Point defects in crystals that contain arsenic compared by distance to the site's neighbours and change in volume per atom

Unnamed-code calculations with PBEsol give the distance to the site's neighbours and change in volume per atom of the 18 point defects in crystals that contain arsenic listed here.

| crystal | crystal structure | defect | mean distance to neighbours (Å) | change in volume (%) |
|---|---|---|---|---|
| CdAs2 | I4_122 | Re-doped, cell of 24 atoms | 2.4249 | -3.3 |
| Al4GaInAs2P4 | C2 | S-doped, cell of 36 atoms | 2.4847 | -0.7 |
| Al3In5As4P4 | Cm | Cd-doped, cell of 32 atoms | 2.5698 | -0.4 |
| In3AsP2 | Imm2 | 11.1% Si | 2.5521 | -0.1 |
| In5As3N2 | R3m | Hg-doped, cell of 30 atoms | 2.5412 | 0.0 |
| AlAuAsBr | Cc | Si-doped, cell of 32 atoms | 2.5792 | 0.1 |
| CaFe2As2 | I4/mmm | Ni-doped, cell of 25 atoms | 2.3361 | 0.1 |
| In7As5P2 | R3m | 6.67% Ge | 2.5968 | 0.1 |
| Ga2In2Sb3As | Cm | Al-doped, cell of 32 atoms | 2.6563 | 0.1 |
| AlGa2BAs4 | P3m1 | Cd-doped, cell of 72 atoms | 2.5285 | 0.3 |
| La2Zn2SbAsO2 | P4mm | Al-doped, cell of 32 atoms | 2.7948 | 0.4 |
| Al4As3P | Amm2 | Ge-doped, cell of 64 atoms | 2.4417 | 0.5 |
| Ga3In4As7 | R3m | Cd-doped, cell of 42 atoms | 2.6297 | 0.6 |
| Al4Ga2As3P3 | P3m1 | Mg-doped, cell of 48 atoms | 2.4810 | 0.6 |
| ScAl2Ga3As6 | P31m | Mg-doped, cell of 36 atoms | 2.5720 | 0.8 |
| AlB2AsP2 | Cm | Ge-doped, +3% biaxial strain in the (10-10) plane, cell of 24 atoms | 2.1097 | 1.4 |
| NiPtAs4 | P2_1/c | Sn-doped, cell of 24 atoms | 2.5639 | 1.6 |
| Ag3AsS4 | Pmn2_1 | Bi-doped, cell of 32 atoms | 2.5144 | 2.6 |

Among these crystals, Al-doped La2Zn2SbAsO2 shows the largest distance to the site's neighbours and Ge-doped AlB2AsP2 the smallest, with 2.7948 Å and 2.1097 Å. Here the change in volume per atom does not follow the distance to the site's neighbours in any evident way. For Re-doped CdAs2 and Ge-doped Al4As3P, the distances to the site's neighbours are close (2.4249 Å, 2.4417 Å), the changes in volume per atom distinctly apart (-3.3 %, 0.5 %).